# Computed mean nearest-neighbour distance, minimum optical phonon frequency and band gap of crystals that contain oxygen

Calculated values of the mean nearest-neighbour distance, minimum optical phonon frequency and band gap are reported for 13 crystals that contain oxygen. All calculations were performed with the unnamed code at the PBE level.

```
crystal             mean nearest-neighbour distance (Å)  min. optical phonon at Γ (cm⁻¹)  band gap (eV)
NaLaO2 (I4_1/amd)                                 2.443                             79.9            3.1
BaCaSn2O6 (P4/mmm)                                2.225                           -151.8            0.9
ZrSn2Pb3O9 (P-3m1)                                2.215                           -118.2            2.6
LuYO3 (R-3c)                                      2.173                           -189.4            3.1
Na2Sn2O5 (P4/mmm)                                 2.167                            -49.7            0.0
CaTiSO2 (P3m1)                                    2.135                            162.9            1.3
Zr2TiPb3O9 (Amm2)                                 2.072                           -108.8            2.7
Zn2CdO3 (Cmc2_1)                                  2.034                             72.6            0.3
ZrTi3O8 (P2/m)                                    1.989                           -165.0            2.0
Ga3InO6 (R3)                                      1.975                            131.6            1.9
ScAlO3 (P4/mbm)                                   1.929                           -204.0            2.2
Mg4V2O9 (P-3c1)                                   1.894                             70.9            2.0
TaPO4 (Cmcm)                                      1.641                           -179.1            0.0
```

The mean nearest-neighbour distance and the minimum optical phonon frequency of the listed crystals do not appear to be correlated in any clear way. The minimum optical phonon frequencies range from -204.0 cm⁻¹ for ScAlO3 to 162.9 cm⁻¹ for CaTiSO2. Phonon frequencies are listed in the table, with imaginary frequencies given as negative numbers. Where such values occur, the structure is not stable in this form. No conclusion on whether each of these crystals can be made is drawn from these calculations. Some of them exist only as models.